Calculations with PET-OMat-S in UPET 0.3.1 yield the elastic constant C44, density, mean nearest-neighbour distance and maximum zone-centre phonon frequency without LO shift of 10 crystals that contain copper, which the table collects.

```
crystal,C44 (GPa),density (g/cm³),mean nearest-neighbour distance (Å),"max. phonon at Γ, no LO shift (cm⁻¹)"
AlCoCuIr (F-43m),126.6,11.21,2.54,318
TiNiCuW (P4mm),80.5,10.71,2.55,275
TiCoCuPd (P4mm),72.8,8.60,2.55,269
GaCu6Pt (P4/mmm),68.3,10.54,2.60,225
AlCu2Ag (Heusler),63.9,7.75,2.63,232
InCuAg2 (I4/mmm),30.2,9.39,2.86,150
Ni4CuPdSn2 (R-3m),25.1,9.71,2.55,226
CuAuSb2 (P-3m1),18.9,9.48,2.74,178
In2Cu2Bi (P3m1),12.1,8.60,2.77,155
Ga2InCuTe4 (I-42m),1.7,5.19,2.70,153
```

The elastic constant C44 ranges from 1.7 GPa for Ga2InCuTe4 to 126.6 GPa for AlCoCuIr. The maximum zone-centre phonon frequency without LO shift and the elastic constant C44 mostly rise together: crystals with a higher maximum zone-centre phonon frequency without LO shift usually show a higher elastic constant C44. CuAuSb2 and InCuAg2 go against this tendency: CuAuSb2 has the higher maximum zone-centre phonon frequency without LO shift of the two (178 cm⁻¹ against 150 cm⁻¹), yet its elastic constant C44, 18.9 GPa, is lower than that of InCuAg2, 30.2 GPa. Taking the 3 crystals that contain indium as a group, their mean elastic constant C44 is 14.7 GPa, against 65.2 GPa for all others.